Listed below are 12 point defects in crystals that contain titanium with their maximum atomic spin moment and maximum gap near the Fermi level. All values were calculated with PBE in CP2K 2026.2. All structures used here had first been relaxed with PBEsol.

\begin{tabular}{lrrrr}
\hline
crystal & crystal structure & defect & max. spin moment of an atom (μB) & max. gap near the Fermi level (eV) \\
\hline
HfTiO4 & Pmn2\_1 & Cl-doped, cell of 24 atoms & 0.4 & 2.981 \\
ZrTi3O8 & Pm & Ga-doped, cell of 24 atoms & 0.2 & 2.549 \\
HfTi3O8 & Cmmm & O vacancy (site 3 of 3), cell of 23 atoms & 0.0 & 2.448 \\
ZrTi2Pb3O9 & Pm & Sb-doped, cell of 30 atoms & 0.4 & 2.121 \\
TiSnO4 & F-43m & Sb-doped, cell of 24 atoms & 0.4 & 2.026 \\
TiSiO4 & P2 & Sb-doped, cell of 36 atoms & 0.5 & 1.917 \\
TiGeO3 & – & Al-doped, sheet, cell of 30 atoms & 0.2 & 1.749 \\
Sr2TiO4 & I4/mmm & Bi-doped, cell of 35 atoms & 0.4 & 1.470 \\
TiSi5N8 & Pm & C-doped, cell of 28 atoms & 0.8 & 1.193 \\
PbTiO3 & P4mm & Ga-doped, cell of 30 atoms & 0.7 & 1.168 \\
BaSrZrTiO6 & F-43m & 16.7\% N & 0.9 & 1.085 \\
TiSi3C4 & Pmm2 & Si vacancy (site 2 of 2), cell of 31 atoms & 0.8 & 0.399 \\
\hline
\end{tabular}

- The largest maximum gap near the Fermi level in the table is found for Cl-doped HfTiO4 (2.981 eV), and the smallest for the Si vacancy in TiSi3C4 (0.399 eV).
- Where the maximum atomic spin moment is larger, the maximum gap near the Fermi level is mostly smaller.
- This does not hold for Cl-doped HfTiO4 and Al-doped TiGeO3. The maximum atomic spin moment of Cl-doped HfTiO4 is larger (0.4 μB against 0.2 μB), but its maximum gap near the Fermi level is larger, at 2.981 eV against 1.749 eV.
- Sb-doped TiSiO4 and Bi-doped Sr2TiO4 also depart from the tendency. Of the two, the larger maximum atomic spin moment belongs to Sb-doped TiSiO4 (0.5 μB versus 0.4 μB), whereas the maximum gap near the Fermi level of Sb-doped TiSiO4, 1.917 eV, is larger than the 1.470 eV of Bi-doped Sr2TiO4.